Calculations with PET-MAD-S 1.6 in UPET supplied the shear moduli of the 10 crystals that contain indium shown in the table. The mean atomic mass is determined by the formula and is independent of the calculations.

| crystal | structure | shear modulus (GPa) | mean atomic mass (u) |
|---|---|---|---|
| YInPd | half-Heusler | 17.3 | 103.38 |
| Li2In3Sn2Pb | Pmmm | 12.9 | 100.37 |
| GaInSbAs | R3m | 27.9 | 95.31 |
| Ba4Mg2In2Si3Ge | Fmm2 | 29.4 | 82.04 |
| In5AsN4 | Imm2 | 43.7 | 70.50 |
| Sc3In5N8 | Cmm2 | 51.2 | 51.31 |
| GaInO3 | R3 | 76.1 | 46.51 |
| Ga5InN6 | Cm | 96.9 | 45.62 |
| ScAl4InN6 | Cm | 96.0 | 29.31 |
| Al5InN6 | P4/mmm | 167.0 | 27.81 |

Crystals with a higher shear modulus generally have a lower mean atomic mass. One departure from the trend concerns YInPd and Li2In3Sn2Pb. The shear modulus is 17.3 GPa for YInPd and 12.9 GPa for Li2In3Sn2Pb, while the mean atomic mass is 103.38 u and 100.37 u respectively, so the mean atomic mass of YInPd is higher. A mean shear modulus of 91.0 GPa applies to the 5 crystals that contain nitrogen, while the rest average 32.7 GPa. The shear modulus is highest for Al5InN6, with 167.0 GPa, and lowest for Li2In3Sn2Pb, with 12.9 GPa.